What follows is a table of 10 films with (010) faces. For each, the surface energy, mean nearest-neighbour distance and band gap come from calculations with PBEsol, carried out in VASP.

| crystal | crystal structure | film | surface energy (J/m²) | mean nearest-neighbour distance (Å) | band gap (eV) |
|---|---|---|---|---|---|
| CaCd2C3N6(010) | C2/m | 5.3 Å | 0.49 | 1.48 | 2.5 |
| InAlN2(010) | Pmc2_1 | 5.8 Å | 1.52 | 1.92 | 1.2 |
| Al2AsN(010) | Cm | 5.4 Å | 0.71 | 1.98 | 1.2 |
| Zr2VN3(010) | Immm | 8.9 Å | 1.42 | 2.13 | 0.0 |
| MgZnCd2S4(010) | Cm | 8.0 Å | 0.42 | 2.36 | 2.3 |
| RuAs2(010) | Pnnm | 9.3 Å | 1.60 | 2.40 | 0.0 |
| GaInAsP(010) | Pm | 10.2 Å | 0.65 | 2.42 | 0.9 |
| Cu2Pt(010) | P2_1/m | 4.0 Å | 2.11 | 2.51 | 0.0 |
| MgPbS2(010) | Pmmn | 11.4 Å | 0.17 | 2.61 | 1.5 |
| Ti2SiGe(010) | Cmmm | 8.6 Å | 1.24 | 2.61 | 0.0 |

As a rule of thumb, the surface energy runs against the band gap here. A crystal whose band gap is larger mostly has a surface energy that is lower. One exception is CaCd2C3N6(010). Its band gap of 2.5 eV is larger than the 1.5 eV of MgPbS2(010), but its surface energy, at 0.49 J/m², is higher than that of MgPbS2(010), at 0.17 J/m².